### Calculated mean nearest-neighbour distance and band gap across films that contain nitrogen

Covered here: 15 films that contain nitrogen, each with its mean nearest-neighbour distance and band gap as calculated by PBE in GPAW.

```
crystal	crystal structure	film	mean nearest-neighbour distance (Å)	band gap (eV)
InAlN2(10-10)	R-3m	5.4 Å	1.97	0.000
YSc5N6(100)	C2/m	14.6 Å	2.17	0.000
ZrMoN2(11-20)	P-6m2	7.3 Å	2.06	0.000
Nb3N5(001)	Cmcm	15.5 Å	1.96	0.955
HfTi2N3(010)	Immm	4.4 Å	2.11	0.000
ZrRuN2(11-20)	R-3m	10.0 Å	2.13	0.000
HfNbCN(110)	P4/mmm	9.0 Å	2.17	0.000
Ge2N2O(110)	Imm2	5.9 Å	1.79	1.413
Ge2SiN4(010)	P2_1/m	6.1 Å	1.75	1.240
Sc2AlN3(001)	Immm	4.6 Å	2.10	0.000
Cs4NF(010)	C2/m	6.8 Å	2.70	0.000
TaN(10-10)	NiAs type	10.1 Å	2.17	0.000
YIn2N3(001)	Immm	10.0 Å	2.27	0.000
HfNb2N3(10-10)	–	8 Å, Hf at the surface	2.17	0.000
NbN(11-20)	WC type	5.9 Å	2.12	0.000
```

As a rule, though not always, the entries with a larger band gap show a smaller mean nearest-neighbour distance. For Ge2N2O(110) (band gap 1.413 eV, mean nearest-neighbour distance 1.79 Å) and Ge2SiN4(010) (band gap 1.240 eV, mean nearest-neighbour distance 1.75 Å), the tendency fails: the larger band gap belongs to Ge2N2O(110), yet its mean nearest-neighbour distance is larger. Among all entries, Cs4NF(010) shows the largest mean nearest-neighbour distance (2.70 Å) and Ge2SiN4(010) the smallest (1.75 Å).